### Crystals that contain iodine: formation energy and band gap

We calculated formation energy and band gap for 11 crystals that contain iodine with TPSS, using VASP. The table gives the results.

| crystal | formation energy (eV/atom) | band gap (eV) |
|---|---|---|
| Na4I3Br (Pm-3m) | -1.46 | 3.971 |
| Li6I3N (P-3m1) | -0.92 | 2.151 |
| BaPbAsI (Pmm2) | -0.71 | 0.221 |
| CsSrI3 (cubic perovskite) | -1.79 | 4.027 |
| Na4IBr3 (Pm-3m) | -1.59 | 4.226 |
| RbGeI3 (cubic perovskite) | -0.91 | 0.612 |
| CsBaI3 (cubic perovskite) | -1.80 | 3.951 |
| K2PtI6 (Fm-3m) | -0.84 | 0.570 |
| NaGeI3 (cubic perovskite) | -0.67 | 0.468 |
| CsSnI3 (cubic perovskite) | -1.06 | 0.580 |
| MgAlSe2I (P2/m) | -0.77 | 1.263 |

Of the crystals listed, Na4IBr3 has the largest band gap (4.226 eV) and BaPbAsI the smallest band gap (0.221 eV). Crystals with a larger band gap mostly have a lower formation energy.

One exception is Na4IBr3 compared with CsBaI3: its band gap is larger (4.226 eV against 3.951 eV), but its formation energy is higher (-1.59 eV/atom against -1.80 eV/atom). Likewise, MgAlSe2I combines a larger band gap than CsSnI3 (1.263 eV versus 0.580 eV) with a higher formation energy (-0.77 eV/atom versus -1.06 eV/atom).